The table below lists the density, density of states near the Fermi level and volume per atom of 6 crystals of space group P4/mmm that contain tungsten, calculated with r2SCAN+rVV10 in VASP. The mean atomic mass given in the table is not a calculated quantity. It follows directly from the chemical formula.

| crystal | density (g/cm³) | DOS within 0.2 eV of the Fermi level (states/eV per atom) | mean atomic mass (u) | volume per atom (Å³) |
|---|---|---|---|---|
| VWSi4 | 7.43 | 0.284 | 58 | 12.930 |
| NiW | 15.43 | 0.833 | 121 | 13.049 |
| WMoSi4 | 8.14 | 0.069 | 65 | 13.329 |
| NbWSi4 | 7.72 | 0.221 | 65 | 13.949 |
| RuW | 16.08 | 0.918 | 142 | 14.711 |
| NbWMo2 | 12.04 | 0.445 | 117 | 16.163 |

The data suggest a general tendency: where the mean atomic mass is higher, the density of states near the Fermi level is usually higher too. An exception is WMoSi4. Its mean atomic mass (65 u) is higher than that of VWSi4 (58 u), yet its density of states near the Fermi level, 0.069 states/eV per atom, is lower than the 0.284 states/eV per atom of VWSi4. The highest density of states near the Fermi level in the table belongs to RuW, with 0.918 states/eV per atom. At the other end of the range lies WMoSi4, with 0.069 states/eV per atom.